The formation energy and minimum direct gap of 9 crystals that contain tin were calculated with r2SCAN+D3(BJ), using GPAW, and are given in the table. The mean atomic mass column comes from the formula, not from the calculations.

| crystal | formation energy (eV/atom) | mean atomic mass (u) | minimum direct gap (eV) |
|---|---|---|---|
| HfSn2Se5S (Cm) | -0.824 | 93.65 | 1.0 |
| Mo3SnS8 (P-6m2) | -0.793 | 55.25 | 1.4 |
| Sn3Se5S (Cm) | -0.467 | 87.01 | 1.0 |
| Sn2SeS3 (P2_1/m) | -0.559 | 68.76 | 1.3 |
| HfSnSeS3 (P3m1) | -1.202 | 78.73 | 1.6 |
| ZrPtSn2Se8 (P2/m) | -0.677 | 96.29 | 0.6 |
| SnH4N2F2 (C2/m) | -1.103 | 20.97 | 3.9 |
| ZrSn3S8 (P2/m) | -0.895 | 58.65 | 1.4 |
| HgSnSe2 (R3m) | -0.216 | 119.31 | 0.5 |

Crystals with a larger minimum direct gap mostly have a lower formation energy, with some exceptions. Compare Sn3Se5S and ZrPtSn2Se8. Sn3Se5S has a larger minimum direct gap (1.0 eV vs 0.6 eV), but its formation energy is higher: -0.467 eV/atom vs -0.677 eV/atom. For the 6 crystals that contain selenium, mean formation energy is -0.657 eV/atom. For all others it is -0.930 eV/atom. Formation energy spans from -1.202 eV/atom for HfSnSeS3 to -0.216 eV/atom for HgSnSe2.